### Calculated minimum direct gaps of crystals that contain oxygen

This table gives minimum direct gaps for 16 crystals that contain oxygen. The values are not measured. They were calculated with PBE+SOC, using GPAW 26.7.0. All structures had first been relaxed with PBEsol. The properties were then calculated with another method. Unlike the other columns, the mean atomic mass is fixed by the formula and needs no calculation.

| crystal | minimum direct gap (eV) | mean atomic mass (u) |
|---|---|---|
| HfO2 (P4_2/nmc) | 4.76 | 70 |
| Y2O3 (P-3m1) | 4.69 | 45 |
| Sc3GaO6 (R3) | 4.46 | 30 |
| ZrO2 (P4_2/nmc) | 4.15 | 41 |
| La2O3 (P-3m1) | 3.93 | 65 |
| Sc2O3 (P-3m1) | 3.93 | 28 |
| BaSrHf2O6 (P4/mmm) | 3.69 | 68 |
| TiO2 (P4_2/nmc) | 2.51 | 27 |
| BaTiO3 (P4mm) | 2.22 | 47 |
| CeO2 (fluorite) | 1.95 | 57 |
| SrMgHfTiO6 (F-43m) | 1.65 | 43 |
| WO3 (P6/mmm) | 1.32 | 58 |
| WO3 (ReO3 type) | 1.32 | 58 |
| SnO2 (P4_2/nmc) | 1.10 | 50 |
| ZnO (wurtzite) | 0.77 | 41 |
| WO3 (P4/nmm) | 0.51 | 58 |

There is no clear trend linking the mean atomic mass to the minimum direct gap in this set of crystals. The largest minimum direct gap in the table belongs to HfO2 (4.76 eV), and the smallest to WO3 (P4/nmm) (0.51 eV).